Calculated band gap and ionisation energy for films with (110) faces

In this experiment 8 films with (110) faces were calculated with PBE+D3(BJ) in CP2K, and their band gap and ionisation energy are set out below.

```
crystal,crystal structure,film,band gap (eV),ionisation energy (eV)
LiGaO2(110),P4/mmm,4.2 Å,1.20,5.9
KF(110),rock salt,3.8 Å,4.79,5.8
GeSn(110),zinc blende,"6.5 Å, H-capped",0.90,4.6
AlAs(110),zinc blende,16.2 Å,1.04,5.2
LiCl(110),rock salt,7.2 Å,5.12,6.8
SiC(110),zinc blende,"7.7 Å, H-capped",2.25,5.1
Ga5As2P3(110),–,"10 Å, As at the surface",0.80,4.8
CaHF(110),half-Heusler,11.5 Å,4.35,5.0
```

On the whole, the ionisation energy is higher where the band gap is larger. An exception is CaHF(110): its band gap is larger than that of LiGaO2(110) (4.35 eV against 1.20 eV), yet its ionisation energy is lower (5.0 eV against 5.9 eV). No crystal in the table exceeds LiCl(110) in band gap (5.12 eV), and none falls below Ga5As2P3(110) (0.80 eV).